Crystals of space group R-3c: volume per atom and density

Calculated values of the volume per atom and density follow for 10 crystals of space group R-3c. The method is SevenNet-l3i5+D3(BJ), and the program is SevenNet 0.13.0.

\begin{tabular}{lrr}
\hline
crystal & volume per atom (Å³) & density (g/cm³) \\
\hline
LuScO3 & 13.092 & 6.8 \\
ZnCO3 & 9.597 & 4.3 \\
NbCuO3 & 11.238 & 6.0 \\
Ga2O3 & 9.898 & 6.3 \\
CdCO3 & 11.778 & 4.9 \\
LiNbO3 & 10.897 & 4.5 \\
LuYO3 & 13.815 & 7.5 \\
In2O3 & 13.040 & 7.1 \\
Ca4PdO6 & 12.679 & 4.3 \\
LaLuO3 & 14.541 & 8.3 \\
\hline
\end{tabular}

In the table, LaLuO3 has the largest volume per atom, at 14.541 Å³, and ZnCO3 has the smallest volume per atom, at 9.597 Å³. Crystals with a higher density mostly have a larger volume per atom as well. Compare Ga2O3 with Ca4PdO6: the density is 6.3 g/cm³ and 4.3 g/cm³, so Ga2O3 has the higher density. The volume per atom of Ga2O3 (9.898 Å³) is nevertheless smaller than that of Ca4PdO6 (12.679 Å³). The relation used here is that density equals mean atomic mass over volume per atom. Expressed in u and Å³, this ratio becomes a density in g/cm³ after multiplication by 1.6605. Mean volume per atom: 13.816 Å³ for the 3 crystals that contain lutetium, 11.304 Å³ for the rest.